### Computed product of resistivity and mean free path, Drude plasma energy and formation energy of crystals that contain lanthanum

For each of 7 crystals that contain lanthanum, the table gives the product of resistivity and mean free path, Drude plasma energy and formation energy as calculated with PBEsol in VASP 6.6.1.

| crystal | resistivity × mean free path (×10⁻¹⁶ Ω m²) | Drude plasma energy (eV) | formation energy (eV/atom) |
|---|---|---|---|
| LaCuSi (P6_3/mmc) | 34.14 | 2.5 | -0.6204 |
| LaZnSi (P6_3/mmc) | 15.57 | 3.5 | -0.6682 |
| LaRuSi3 (I4mm) | 16.69 | 4.2 | -0.7741 |
| LaCo2B2 (I4/mmm) | 13.74 | 3.9 | -0.5170 |
| LaZn (CsCl type) | 10.76 | 5.1 | -0.2829 |
| LaPt2 (cubic Laves) | 24.97 | 3.0 | -1.0789 |
| LiLaSi3 (I4mm) | 12.46 | 5.7 | -0.3946 |

At the top of the formation energy range is LaZn with -0.2829 eV/atom, and at the bottom is LaPt2 with -1.0789 eV/atom. The product of resistivity and mean free path and the formation energy tend to move in opposite directions in this set. An exception to this is LaCuSi. Its product of resistivity and mean free path (34.14 ×10⁻¹⁶ Ω m²) is larger than that of LaRuSi3 (16.69 ×10⁻¹⁶ Ω m²), yet its formation energy (-0.6204 eV/atom) is higher than the -0.7741 eV/atom of LaRuSi3.